### Single layers: electron affinity and energy above the bulk

The table listed the electron affinity and energy above the bulk of 8 single layers, calculated with PBE+D3(BJ) in GPAW 26.7.0.

| crystal | electron affinity (eV) | energy above the bulk (J/m²) |
|---|---|---|
| Ta2Se5 | 5.33 | 0.294 |
| MnS2 | 5.08 | 0.441 |
| AlInTe3 | 4.84 | 0.341 |
| Bi2TeSe2 | 4.70 | 0.422 |
| Sb6Te8S | 4.27 | 0.441 |
| GaIn2Se3 | 4.25 | 0.306 |
| Sb2Te2S | 4.23 | 0.485 |
| Sb2Te2O | 3.75 | 0.554 |

Crystals with a larger electron affinity tended to have a lower energy above the bulk. The tendency did not hold for MnS2 and GaIn2Se3. With a larger electron affinity (5.08 eV against 4.25 eV), MnS2 nevertheless had the higher energy above the bulk of the two (0.441 J/m² against 0.306 J/m²).

For the 3 crystals that contain antimony, the mean electron affinity came to 4.08 eV. The remaining crystals averaged 4.84 eV. GaIn2Se3 and Sb2Te2S had nearly the same electron affinity, 4.25 eV and 4.23 eV, but clearly different values of energy above the bulk, 0.306 J/m² and 0.485 J/m². The electron affinity ranged from 3.75 eV for Sb2Te2O to 5.33 eV for Ta2Se5.